For 7 crystals of four elements, the formation energy and volume per atom were calculated with PBEsol. The calculations were performed with VASP, and the results are collected in the table.

| crystal | structure | formation energy (eV/atom) | volume per atom (Å³) |
|---|---|---|---|
| Co3PtGeS2 | R-3m | −0.13 | 13.445 |
| Al4Pt2Ru2Mo | P3m1 | −0.25 | 16.913 |
| GaIn3Te3Se | Immm | −0.29 | 27.049 |
| LiIn3P2Te2 | P-4m2 | −0.37 | 28.503 |
| Ag2SnPbO4 | P-6m2 | −0.68 | 16.445 |
| K2GePbO4 | C2 | −1.62 | 17.560 |
| NbV2WO8 | Cmm2 | −2.44 | 10.554 |

Of the crystals listed, LiIn3P2Te2 has the largest volume per atom (28.503 Å³) and NbV2WO8 the smallest volume per atom (10.554 Å³). The formation energy does not follow the volume per atom in any clear way for these crystals.